## A survey of refractive index, birefringence and minimum direct gap in crystals of space group R3

Below, 7 crystals of space group R3 are compared by their refractive index, birefringence and minimum direct gap, each calculated with PBEsol as implemented in VASP. As with any such study, the calculations do not show which of these crystals can be made, and some of them have only ever existed on paper.

```json
[
  {"crystal": "Al2S3", "long-wavelength refractive index": 2.31, "birefringence, extraordinary less ordinary index": 0.0449, "minimum direct gap (eV)": 2.01},
  {"crystal": "Al3GaO6", "long-wavelength refractive index": 1.88, "birefringence, extraordinary less ordinary index": -0.0160, "minimum direct gap (eV)": 4.86},
  {"crystal": "Y3AlO6", "long-wavelength refractive index": 2.05, "birefringence, extraordinary less ordinary index": -0.0563, "minimum direct gap (eV)": 4.65},
  {"crystal": "ZnSnBi2O6", "long-wavelength refractive index": 2.47, "birefringence, extraordinary less ordinary index": -0.0958, "minimum direct gap (eV)": 3.23},
  {"crystal": "LiNb2HO6", "long-wavelength refractive index": 2.51, "birefringence, extraordinary less ordinary index": -0.1004, "minimum direct gap (eV)": 3.21},
  {"crystal": "Mg2TiSnO6", "long-wavelength refractive index": 2.10, "birefringence, extraordinary less ordinary index": -0.2137, "minimum direct gap (eV)": 3.18},
  {"crystal": "Mg2TiGeO6", "long-wavelength refractive index": 2.07, "birefringence, extraordinary less ordinary index": -0.2186, "minimum direct gap (eV)": 3.30}
]
```

Broadly, crystals with a larger minimum direct gap tend to have a lower refractive index. Not every crystal follows this pattern. Compare ZnSnBi2O6 and Mg2TiSnO6, whose minimum direct gap values are 3.23 eV and 3.18 eV, respectively. Although the minimum direct gap of ZnSnBi2O6 is larger, its refractive index (2.47) is higher than that of Mg2TiSnO6 (2.10). Of all entries, Al3GaO6 shows the largest minimum direct gap, 4.86 eV, and Al2S3 the smallest, 2.01 eV.